# Crystals of space group P4/mmm that contain lead: linear thermal expansion coefficient at 300 K, Grüneisen parameter and mean nearest-neighbour distance

Each of the 8 crystals of space group P4/mmm that contain lead in the table was calculated with PET-OMAD-S using UPET 0.3.1, and the columns give their linear thermal expansion coefficient at 300 K, Grüneisen parameter and mean nearest-neighbour distance.

```
crystal  linear thermal expansion at 300 K (×10⁻⁶/K)  Grüneisen parameter at 300 K  mean nearest-neighbour distance (Å)
CaPb                                           15.80                          1.03                               3.3869
CaPbTe2                                        16.98                          1.65                               3.1905
CaPbSe2                                        18.77                          1.82                               3.0019
CaPbS2                                         16.73                          1.75                               2.8939
YPbS2                                          14.76                          1.94                               2.8404
Mg4SiPb                                        18.33                          1.52                               2.8083
SrPbF4                                         22.50                          2.10                               2.5107
CaPbF4                                         23.89                          2.19                               2.4106
```

Crystals with a larger mean nearest-neighbour distance tend to have a smaller Grüneisen parameter, although the trend is not without exceptions. CaPbSe2 and Mg4SiPb show that the rule can fail. The mean nearest-neighbour distance is larger for CaPbSe2 (3.0019 Å) than for Mg4SiPb (2.8083 Å), whereas the Grüneisen parameter is larger for CaPbSe2 (1.82) than for Mg4SiPb (1.52).